**Crystals of space group Pm-3m compared by shear modulus, Poisson's ratio and longitudinal speed of sound**

For 11 crystals of space group Pm-3m, the shear modulus, Poisson's ratio and longitudinal speed of sound were calculated with SevenNet-0 in SevenNet. The results are listed in the table below.

```
crystal   shear modulus (GPa)  Poisson's ratio  longitudinal speed of sound (km/s)
Lu3PbS4                  15.9             0.40                                 3.3
GaIn3Sb4                 17.8             0.33                                 3.3
Ca3PbF8                  30.3             0.32                                 5.1
Gd3TiC                   30.7             0.29                                 3.8
AlCo3C                   80.9             0.34                                 6.9
Zr3HfN4                 100.8             0.33                                 6.8
YGa3N4                  102.0             0.28                                 7.2
TiGa3N4                 110.1             0.28                                 7.4
Ga3InN4                 113.3             0.31                                 7.5
Ti3TaC4                 142.5             0.28                                 7.9
Hf3VC4                  146.8             0.26                                 6.4
```

Of the crystals listed, Lu3PbS4 has the highest Poisson's ratio, 0.40, and Hf3VC4 has the lowest, 0.26. As a rule, a higher Poisson's ratio goes with a lower shear modulus, though not in every case. AlCo3C and Ca3PbF8 run against this tendency. Although the Poisson's ratio of AlCo3C is higher, 0.34 as against 0.32, its shear modulus (80.9 GPa) is higher than that of Ca3PbF8 (30.3 GPa). Another exception is Zr3HfN4. Its Poisson's ratio of 0.33 is higher than the 0.29 of Gd3TiC, yet its shear modulus, 100.8 GPa, is higher than that of Gd3TiC (30.7 GPa). Of the crystals in the table, 3 contain titanium. Their mean Poisson's ratio is 0.28, against 0.32 for the remaining crystals.